Table of minimum direct gap and mean nearest-neighbour distance for crystals that contain copper

This table covers 9 crystals that contain copper. Listed are minimum direct gap and mean nearest-neighbour distance, calculated at the LDA level with GPAW.

```
crystal,structure,minimum direct gap (eV),mean nearest-neighbour distance (Å)
NaCuTe,P4/nmm,0.7,2.79
CuScO2,R-3m,2.2,1.87
AlCuSe2,P6_3/mmc,1.1,2.30
Mg2AlCuTe4,I-42m,1.5,2.61
TaCu3Se2S2,Cmm2,2.1,2.32
CuScO2,P6_3/mmc,2.4,1.87
GaCuO2,P6_3/mmc,1.8,1.87
Cu2HgI4,P-42m,0.4,2.59
ZnCu2SiSe4,I-42m,0.4,2.33
```

Crystals with a larger mean nearest-neighbour distance mostly have a smaller minimum direct gap. Mg2AlCuTe4 and ZnCu2SiSe4 do not fit this pattern. Mean nearest-neighbour distance is larger for Mg2AlCuTe4 (2.61 Å against 2.33 Å), while its minimum direct gap is larger (1.5 eV against 0.4 eV). A similar mean nearest-neighbour distance does not mean a similar minimum direct gap: Mg2AlCuTe4 and Cu2HgI4 have 2.61 Å and 2.59 Å, but 1.5 eV and 0.4 eV.